Calculated volume per atom and density for a set of crystals of four elements

Calculations with LAMMPS at the Stillinger-Weber level supply the volume per atom and density of the 10 crystals of four elements assembled in the table. The mean atomic mass requires no calculation, since it is fixed by the formula of each crystal.

| crystal | structure | mean atomic mass (u) | volume per atom (Å³) | density (g/cm³) |
|---|---|---|---|---|
| Zn2CdHg3Te6 | Cm | 134 | 31.9 | 6.993 |
| ZnCd6Te6S | Cm | 110 | 31.7 | 5.753 |
| Cd3HgTe3S | Pmm2 | 119 | 31.4 | 6.301 |
| Zn2Cd3Te4Se | I-4m2 | 106 | 30.4 | 5.780 |
| Zn2Hg3Te4Se | Cm | 132 | 30.2 | 7.263 |
| Zn4Cd4Te7S | Cm | 102 | 29.8 | 5.706 |
| Cd3HgSe2S2 | Cm | 95 | 26.3 | 5.990 |
| Zn3Cd2HgSe6 | P3m1 | 91 | 25.1 | 6.027 |
| Zn3CdTe2S2 | P-4m2 | 78 | 25.1 | 5.201 |
| Zn3Cd2Se4S | R3m | 77 | 24.1 | 5.296 |

Of the crystals in the table, Zn2CdHg3Te6 has the largest volume per atom, at 31.9 Å³, while Zn3Cd2Se4S has the smallest, at 24.1 Å³. Taken together, the entries show the volume per atom growing with the mean atomic mass in most cases, so that a higher mean atomic mass mostly goes with a larger volume per atom. A counterexample is provided by Zn2Hg3Te4Se, whose mean atomic mass is higher than that of ZnCd6Te6S (132 u against 110 u) while its volume per atom is smaller (30.2 Å³ against 31.7 Å³). The 7 crystals that contain tellurium have a mean volume per atom of 30.1 Å³, compared with 25.2 Å³ for the remainder.